The table lists the Fermi velocity and density of states near the Fermi level of 9 crystals that contain tin, which we calculate with PBEsol in GPAW 26.7.0 with local orbitals. The structures come from a prior relaxation with r2SCAN. Unlike the other columns, the mean atomic mass results from the formula alone.

| crystal | mean Fermi velocity (×10⁵ m/s) | DOS within 0.2 eV of the Fermi level (states/eV per atom) | mean atomic mass (u) |
|---|---|---|---|
| AuSn (CsCl type) | 12.564 | 0.418 | 158 |
| AuSn (NiAs type) | 11.692 | 0.323 | 158 |
| AuSn (P2_1/m) | 10.352 | 0.404 | 158 |
| GaSnTe2 (P4/mmm) | 6.054 | 0.527 | 111 |
| CoCuSn2 (P-3m1) | 5.157 | 0.665 | 90 |
| SiGeSn2 (P3m1) | 4.226 | 0.227 | 85 |
| SiSn (rock salt) | 12.966 | 0.528 | 73 |
| SiSn (NiAs type) | 10.581 | 0.510 | 73 |
| LiMgPdSn (F-43m) | 9.918 | 0.267 | 64 |

The Fermi velocity does not follow the density of states near the Fermi level in any clear way across these crystals. Averaging over the 3 crystals that contain gold, we obtain a Fermi velocity of 11.536 ×10⁵ m/s. The remaining crystals average 8.150 ×10⁵ m/s.